For 8 single layers that contain oxygen, the energy above the bulk and band gap were calculated with r2SCAN+rVV10 in VASP. The results follow.

```
crystal  energy above the bulk (J/m²)  band gap (eV)
B2O3                            0.299            6.3
SnPHO3                          0.354            4.4
CdH2O2                          0.602            2.8
PdN2O6                          0.378            2.0
Tl2O                            0.356            1.2
WMo3O12                         0.396            0.4
CuSn3O4                         0.394            0.0
CoH2O2                          0.692            0.0
```

A larger band gap generally goes with a lower energy above the bulk. Compare CdH2O2 and Tl2O. The band gap is larger for CdH2O2 (2.8 eV) than for Tl2O (1.2 eV), while the energy above the bulk is higher for CdH2O2 (0.602 J/m²) than for Tl2O (0.356 J/m²).